# Table of band gap, surface energy and work function for films that contain gallium

Here I have collected band gap, surface energy and work function for 12 films that contain gallium. All values were calculated with PBE, using Quantum ESPRESSO.

| crystal | crystal structure | film | band gap (eV) | surface energy (J/m²) | work function (eV) |
|---|---|---|---|---|---|
| NaLiGaH2(110) | I4mm | 8.5 Å | 0.0 | 0.200 | 2.20 |
| Li4Mg2GaAu(11-20) | R3m | 11.5 Å | 0.0 | 0.755 | 3.75 |
| Ga3AsN2(100) | I-4m2 | 3.5 Å | 0.0 | 0.396 | 3.86 |
| Ga2In3(100) | I4/mmm | 3.4 Å | 0.0 | 0.485 | 4.02 |
| Ga2InAu2(0001) | P6_3/mmc | 19.7 Å | 0.0 | 0.652 | 4.03 |
| GaInPt(110) | half-Heusler | 4.4 Å | 0.0 | 0.748 | 4.06 |
| GaAu(010) | Pnma | 7.5 Å | 0.0 | 0.763 | 4.25 |
| GaAl3N4(11-20) | R-3m | 4.4 Å | 0.0 | 2.919 | 4.53 |
| GaPt(001) | P2_13 | 5.0 Å | 0.0 | 0.975 | 4.79 |
| ScGaInN3(100) | P2_1/m | 5.6 Å | 0.0 | 2.128 | 5.03 |
| Al4GaN5(100) | C2/m | 16.8 Å | 0.0 | 3.829 | 5.08 |
| GaInN2(10-10) | R-3m | 3.7 Å | 0.0 | 1.389 | 5.24 |

- The surface energy is highest for Al4GaN5(100), with 3.829 J/m², and lowest for NaLiGaH2(110), with 0.200 J/m².
- In most pairs of crystals, the one with the higher surface energy also has the larger work function.
- Compare Li4Mg2GaAu(11-20) and Ga2In3(100): surface energy 0.755 J/m² and 0.485 J/m², work function 3.75 eV and 4.02 eV. Here the crystal with the higher surface energy has the smaller work function, against the trend.
- Among the 5 crystals that contain nitrogen, the mean surface energy is 2.132 J/m², compared with 0.654 J/m² for the remaining ones.